A table of crystals of space group P-3m1 with their volume per atom and band gap

Calculations with PBE+D3(BJ) in CP2K supply the volume per atom and band gap of 14 crystals of space group P-3m1, and these values make up the table below. The mean atomic mass is given for reference. It is determined by the formula rather than by the calculations.

| crystal | volume per atom (Å³) | mean atomic mass (u) | band gap (eV) |
|---|---|---|---|
| MgB2H8 | 9.041 | 4.9 | 4.61 |
| CdH2O2 | 10.089 | 29.3 | 1.63 |
| MgB2Cl8 | 25.042 | 30.0 | 3.29 |
| Mg3As2 | 21.076 | 44.6 | 0.88 |
| BaMg2P2 | 24.783 | 49.6 | 1.38 |
| BaSr2Sn3O9 | 14.192 | 54.2 | 0.49 |
| LaZn2Al2 | 22.093 | 64.7 | 0.00 |
| Cs5RbF6 | 26.868 | 72.0 | 5.40 |
| Cs5RbCl6 | 41.592 | 80.2 | 4.90 |
| CaMg2Bi2 | 29.613 | 101.3 | 0.60 |
| Cs5RbBr6 | 47.318 | 102.5 | 4.43 |
| Cd3TeSe2 | 24.506 | 103.8 | 0.00 |
| Cs5RbI6 | 56.083 | 126.0 | 3.90 |
| Bi3Te2O | 28.153 | 149.7 | 0.00 |

The largest volume per atom in the table belongs to Cs5RbI6 (56.083 Å³), the smallest to MgB2H8 (9.041 Å³). On the whole, crystals with a higher mean atomic mass also have a larger volume per atom. One exception is BaSr2Sn3O9. Its mean atomic mass of 54.2 u exceeds the 30.0 u of MgB2Cl8, while its volume per atom, at 14.192 Å³, is smaller than that of MgB2Cl8, at 25.042 Å³.